The table lists 15 crystals of space group C2. For each, it gives the longitudinal speed of sound, shear modulus, formation energy and maximum zone-centre phonon frequency without LO shift. All values were calculated with MACE-MPA-0 in MACE.

<table>
<tr><th>crystal</th><th>longitudinal speed of sound (km/s)</th><th>shear modulus (GPa)</th><th>formation energy (eV/atom)</th><th>max. phonon at Γ, no LO shift (cm⁻¹)</th></tr>
<tr><td>LaScSi2O7</td><td>7.165</td><td>56.99</td><td>-3.348</td><td>940</td></tr>
<tr><td>Zr2GeO6</td><td>3.103</td><td>8.61</td><td>-2.754</td><td>840</td></tr>
<tr><td>Cu4PdSn</td><td>4.225</td><td>33.53</td><td>-0.089</td><td>217</td></tr>
<tr><td>LuYSi2O7</td><td>6.737</td><td>63.67</td><td>-3.426</td><td>1039</td></tr>
<tr><td>Ta3Si4Ge2</td><td>6.458</td><td>141.68</td><td>-0.379</td><td>357</td></tr>
<tr><td>TiNbSi2Ge2</td><td>7.212</td><td>111.54</td><td>-0.468</td><td>352</td></tr>
<tr><td>Zr6HfGeO16</td><td>5.979</td><td>36.95</td><td>-3.315</td><td>722</td></tr>
<tr><td>ZrSi2GeO8</td><td>3.666</td><td>16.79</td><td>-2.705</td><td>1004</td></tr>
<tr><td>In4B2Sb3As3</td><td>3.704</td><td>18.95</td><td>0.085</td><td>396</td></tr>
<tr><td>CoNi3B2</td><td>6.869</td><td>102.25</td><td>-0.271</td><td>501</td></tr>
<tr><td>Si3Se2O4</td><td>5.915</td><td>29.76</td><td>-1.902</td><td>1067</td></tr>
<tr><td>AuPdSn6Bi2</td><td>2.615</td><td>9.63</td><td>-0.132</td><td>128</td></tr>
<tr><td>Si3Ge3N8</td><td>8.939</td><td>116.76</td><td>-0.527</td><td>890</td></tr>
<tr><td>La3Y3Ta2O14</td><td>5.773</td><td>70.68</td><td>-3.555</td><td>816</td></tr>
<tr><td>Al2Ag2SeS3</td><td>4.392</td><td>17.00</td><td>-0.729</td><td>406</td></tr>
</table>

Compare the formation energy with the maximum zone-centre phonon frequency without LO shift. Crystals with a higher formation energy mostly have a lower maximum zone-centre phonon frequency without LO shift. This is a tendency, not a rule. Si3Se2O4 and La3Y3Ta2O14 break this trend. Si3Se2O4 has the higher formation energy of the two, -1.902 eV/atom against -3.555 eV/atom. Yet its maximum zone-centre phonon frequency without LO shift is higher: 1067 cm⁻¹ against 816 cm⁻¹. Consider the crystals that contain oxygen. There are 7 of them. On average their formation energy is -3.001 eV/atom, against -0.314 eV/atom for the others. Among these crystals, In4B2Sb3As3 has the highest formation energy. La3Y3Ta2O14 has the lowest one.